The ionisation energy and band gap of 10 films with (100) faces are given in the table below. None of these values is measured: each was calculated with HSE06@PBE in GPAW 26.7.0. Prior to the calculations reported here, each structure was relaxed with PBEsol.

```json
[
  {"crystal": "CsHF2(100)", "crystal structure": "I4/mcm", "film": "6.1 Å", "ionisation energy (eV)": 9.4, "band gap (eV)": 8.387},
  {"crystal": "SnSiO4(100)", "crystal structure": "I-4", "film": "10.5 Å", "ionisation energy (eV)": 9.3, "band gap (eV)": 4.334},
  {"crystal": "HfO2(100)", "crystal structure": "Pca2_1", "film": "10.4 Å", "ionisation energy (eV)": 8.4, "band gap (eV)": 5.985},
  {"crystal": "Ta2O5(100)", "crystal structure": "Pmmn", "film": "5.8 Å", "ionisation energy (eV)": 7.3, "band gap (eV)": 4.236},
  {"crystal": "LiGaS2(100)", "crystal structure": "Pmn2_1", "film": "13.3 Å", "ionisation energy (eV)": 6.8, "band gap (eV)": 3.338},
  {"crystal": "BaZrS3(100)", "crystal structure": "Pnma", "film": "14.2 Å", "ionisation energy (eV)": 6.6, "band gap (eV)": 2.282},
  {"crystal": "Ga3AsP2(100)", "crystal structure": "Cmc2_1", "film": "11.6 Å", "ionisation energy (eV)": 5.7, "band gap (eV)": 2.019},
  {"crystal": "BaHCl(100)", "crystal structure": "–", "film": "9 Å, Ba at the surface", "ionisation energy (eV)": 5.6, "band gap (eV)": 4.626},
  {"crystal": "Ga2AsP(100)", "crystal structure": "Pmn2_1", "film": "7.9 Å", "ionisation energy (eV)": 5.5, "band gap (eV)": 1.710},
  {"crystal": "BiSbSe3(100)", "crystal structure": "Pnma", "film": "11.6 Å", "ionisation energy (eV)": 5.5, "band gap (eV)": 1.408}
]
```

The data suggest that the band gap tends to increase with the ionisation energy, even if not every crystal follows this. LiGaS2(100) goes against this. Its ionisation energy is higher than that of BaHCl(100) (6.8 eV against 5.6 eV), yet its band gap is smaller (3.338 eV against 4.626 eV). Although the ionisation energy of CsHF2(100) (9.4 eV) is very close to that of SnSiO4(100) (9.3 eV), the band gap is quite different: 8.387 eV against 4.334 eV.